**Sheets that contain bromine: mean nearest-neighbour distance and work function**

The table gives mean nearest-neighbour distance and work function of 12 sheets that contain bromine. These are calculated values, obtained with PBE+D3(BJ) in GPAW.

| crystal | form | mean nearest-neighbour distance (Å) | work function (eV) |
|---|---|---|---|
| GaCBr | parallel, Br over Ga | 2.08 | 5.45 |
| YCBr | single layer | 2.17 | 4.54 |
| TiBrO | 2 layers | 2.18 | 4.77 |
| TiPBr | single layer | 2.48 | 5.46 |
| TiBr3 | 2 layers | 2.54 | 4.94 |
| ZrTiAs2Br2 | single layer | 2.59 | 4.86 |
| WAsBr | single layer | 2.61 | 4.35 |
| Nb3Br8 | single layer | 2.63 | 4.38 |
| Ta3Br8 | 2 layers | 2.63 | 4.07 |
| ZrPbPBr | 2 layers | 2.66 | 4.24 |
| ZrHfAs2Br2 | 2 layers | 2.68 | 4.85 |
| LaBr2 | 2 layers | 3.04 | 4.05 |

TiPBr has the largest work function in the table, at 5.46 eV. LaBr2 has the smallest, at 4.05 eV. The trend is negative. Crystals whose work function is larger usually show a smaller mean nearest-neighbour distance. ZrHfAs2Br2 and WAsBr go against this. ZrHfAs2Br2 has the larger work function (4.85 eV against 4.35 eV), yet its mean nearest-neighbour distance is larger: 2.68 Å against 2.61 Å.